For 10 films that contain aluminium, we collect here the surface energy and work function as obtained from PBE calculations carried out in SIESTA 5.4.2.

\begin{tabular}{lrrrr}
\hline
crystal & crystal structure & film & surface energy (J/m²) & work function (eV) \\
\hline
NbAl2Ni(100) & I-4m2 & 3.8 Å & 1.856 & 3.613 \\
Al2Pt(100) & I4/mcm & 15.2 Å & 1.500 & 3.926 \\
Al2Cu(101) & I4/mcm & 9.5 Å & 1.282 & 4.342 \\
TiAl2(100) & Cmmm & 9.8 Å & 1.817 & 3.900 \\
Al2Pd3(110) & I4/mmm & 8.7 Å & 1.359 & 4.601 \\
AlNi(110) & CsCl type & 18.2 Å & 1.735 & 4.559 \\
Al4Ni3(001) & C2/m & 9.1 Å & 1.559 & 4.179 \\
Al3Ga(010) & C2/m & 11.7 Å & 0.840 & 3.973 \\
Al3Rh(110) & P4/mmm & 8.1 Å & 1.548 & 4.303 \\
BaAl4(100) & I4/mmm & 9.1 Å & 0.852 & 3.048 \\
\hline
\end{tabular}

There is no evident connection here between the work function and the surface energy. Of all entries, Al2Pd3(110) shows the largest work function and BaAl4(100) the smallest.